## Crystals of space group Amm2: densities of states near the Fermi level

We ran PBE calculations in Elk for 7 crystals of space group Amm2, and the table gives their densities of states near the Fermi level. These calculations start from structures that had already been relaxed with PBEsol. The mean atomic mass needs no calculation, since the formula already fixes it.

```
crystal      DOS within 0.2 eV of the Fermi level (states/eV per atom)  mean atomic mass (u)
NaAuCl2                                                          0.086                  72.7
Cu2Ag3AuSn2                                                      0.270                 110.6
HfTiGe2                                                          0.439                  92.9
Ni5AuSn2                                                         0.598                  91.0
ZrMoH                                                            0.602                  62.7
Ti3Ga2Ni3B                                                       0.746                  52.2
Ti3Ga2Pt3B                                                       0.788                  97.7
```

Sorting the crystals by mean atomic mass leaves the densities of states near the Fermi level without a clear trend. A mean density of states near the Fermi level of 0.318 states/eV per atom holds for the 3 crystals that contain gold, compared with 0.644 states/eV per atom for the others.